Computed mean nearest-neighbour distance, density of states near the Fermi level and surface energy of films with (100) faces

I calculated mean nearest-neighbour distance, density of states near the Fermi level and surface energy for 16 films with (100) faces with PBE, using VASP 6.6.1. The results are collected in the table below.

| crystal | crystal structure | film | mean nearest-neighbour distance (Å) | DOS within 0.2 eV of the Fermi level (states/eV per atom) | surface energy (J/m²) |
|---|---|---|---|---|---|
| LiAl3(100) | I4/mmm | 12.1 Å | 2.8049 | 0.358 | 0.9 |
| TiAl3(100) | I4/mmm | 9.6 Å | 2.7218 | 0.723 | 1.8 |
| YSi(100) | Cmcm | 6.4 Å | 2.6849 | 0.983 | 1.6 |
| KMnP(100) | P4/nmm | 9.5 Å | 2.5873 | 0.602 | 0.6 |
| Zr2InNi2(100) | P4/mbm | 7.2 Å | 2.5842 | 1.025 | 1.8 |
| Ni2CuSn(100) | Ama2 | 8.6 Å | 2.5580 | 0.708 | 1.1 |
| HfTiSi2(100) | Pmn2_1 | 5.6 Å | 2.4951 | 0.525 | 1.9 |
| PdSe2(100) | Pa-3 | 12.4 Å | 2.4800 | 0.456 | 0.2 |
| LiFeAs(100) | P4/nmm | 5.7 Å | 2.4170 | 0.618 | 1.1 |
| Mo2AsP(100) | Pmn2_1 | 6.6 Å | 2.4075 | 0.800 | 1.7 |
| TiCo2MoSi2(100) | Pmn2_1 | 3.6 Å | 2.3509 | 1.221 | 2.6 |
| NiPtSi2(100) | Pmn2_1 | 5.3 Å | 2.3070 | 0.464 | 1.5 |
| CoNiSi(100) | Pmn2_1 | 5.5 Å | 2.2999 | 1.210 | 2.3 |
| CoNiSi4(100) | P4/nmm | 3.8 Å | 2.2636 | 0.462 | 1.5 |
| Sr2CuO3(100) | Immm | 5.3 Å | 2.0860 | 0.453 | 1.5 |
| Hf3WO8(100) | Cmmm | 6.8 Å | 1.9674 | 0.382 | 0.8 |

I find the highest density of states near the Fermi level for TiCo2MoSi2(100) (1.221 states/eV per atom) and the lowest for LiAl3(100) (0.358 states/eV per atom). Sorting by density of states near the Fermi level shows a tendency: the crystals with a higher density of states near the Fermi level mostly have a higher surface energy. An exception is KMnP(100): its density of states near the Fermi level (0.602 states/eV per atom) is higher than that of Sr2CuO3(100) (0.453 states/eV per atom), yet its surface energy (0.6 J/m²) is lower than that of Sr2CuO3(100) (1.5 J/m²). Among the entries, 3 crystals contain cobalt. Their mean density of states near the Fermi level comes to 0.964 states/eV per atom, while the remaining crystals give 0.623 states/eV per atom. The density of states near the Fermi level hardly separates PdSe2(100) from NiPtSi2(100) (0.456 states/eV per atom against 0.464 states/eV per atom). The surface energy, however, does: 0.2 J/m² for PdSe2(100), 1.5 J/m² for NiPtSi2(100).